Listed below are the band gap and maximum zone-centre phonon frequency without LO shift of 6 crystals of space group C2/m, as calculated using HSE06 and the unnamed code.

```
crystal    band gap (eV)  max. phonon at Γ, no LO shift (cm⁻¹)
BaW2O6             2.498                                 787.9
Ba2LaTaO6          5.120                                 793.5
WAs2               0.000                                 320.3
Y2C3N6             3.606                                2127.0
SrC2               3.726                                1953.4
AlWS4              0.556                                 477.9
```

The band gap ranges from 0.000 eV for WAs2 to 5.120 eV for Ba2LaTaO6. Crystals with a larger band gap tend to have a higher maximum zone-centre phonon frequency without LO shift as well. Not all crystals follow this pattern. The band gap is larger for Ba2LaTaO6 (5.120 eV) than for Y2C3N6 (3.606 eV), whereas the maximum zone-centre phonon frequency without LO shift of Ba2LaTaO6 (793.5 cm⁻¹) is lower than that of Y2C3N6 (2127.0 cm⁻¹).